Calculated bulk modulus, density and mean nearest-neighbour distance of crystals of space group P3m1

For 8 crystals of space group P3m1, the table gives the bulk modulus, density and mean nearest-neighbour distance. These are calculated values, obtained with PBEsol in GPAW 26.7.0.

```
crystal     bulk modulus (GPa)  density (g/cm³)  mean nearest-neighbour distance (Å)
GeSn2Te2Se                44.5             6.45                               2.9374
CaMgTe2                   30.1             3.49                               2.8449
Zn2HgTe2Se                50.0             6.58                               2.5732
AlGa2As3                  71.5             4.71                               2.4608
Al2InAsP2                 75.1             3.70                               2.4193
Ga5BAs6                   76.3             5.21                               2.3617
MgSnN2                   121.6             5.07                               2.0432
VSiC2                    215.6             3.94                               1.8998
```

The mean nearest-neighbour distance ranges from 1.8998 Å for VSiC2 up to 2.9374 Å for GeSn2Te2Se. As a rule of thumb, a higher bulk modulus goes with a smaller mean nearest-neighbour distance in this table, with some exceptions. One exception: GeSn2Te2Se has a higher bulk modulus than CaMgTe2 (44.5 GPa against 30.1 GPa), while its mean nearest-neighbour distance is larger (2.9374 Å against 2.8449 Å).